Calculated formation energy, band gap and volume per atom for crystals of space group Amm2 that contain nitrogen

Here are 7 crystals of space group Amm2 that contain nitrogen, and for each one we've got the formation energy, band gap and volume per atom, computed with PBE+D3(BJ) using VASP 6.6.1.

\begin{tabular}{lrrr}
\hline
crystal & formation energy (eV/atom) & band gap (eV) & volume per atom (Å³) \\
\hline
VBiBr2N2 & 0.5410 & 0.0 & 17.38 \\
In2B4P3N3 & 0.1483 & 0.5 & 15.13 \\
GaB5As2N4 & -0.0190 & 0.0 & 12.51 \\
Ga2B4P3N3 & -0.0642 & 0.7 & 14.10 \\
Al2B4P3N3 & -0.2725 & 0.4 & 13.34 \\
Al3Ga3P2N4 & -0.3069 & 0.0 & 13.98 \\
Al2B3AsN6 & -0.3114 & 0.0 & 10.98 \\
\hline
\end{tabular}

The highest formation energy in the table belongs to VBiBr2N2, at 0.5410 eV/atom, and the lowest to Al2B3AsN6, at -0.3114 eV/atom. Roughly speaking, crystals with a higher formation energy tend to have a larger volume per atom too. It doesn't hold for GaB5As2N4 compared with Al3Ga3P2N4. Its formation energy is higher (-0.0190 eV/atom against -0.3069 eV/atom), yet its volume per atom, at 12.51 Å³, is smaller than that of Al3Ga3P2N4, at 13.98 Å³. The 3 crystals that contain aluminium have a mean formation energy of -0.2969 eV/atom, the rest 0.1515 eV/atom.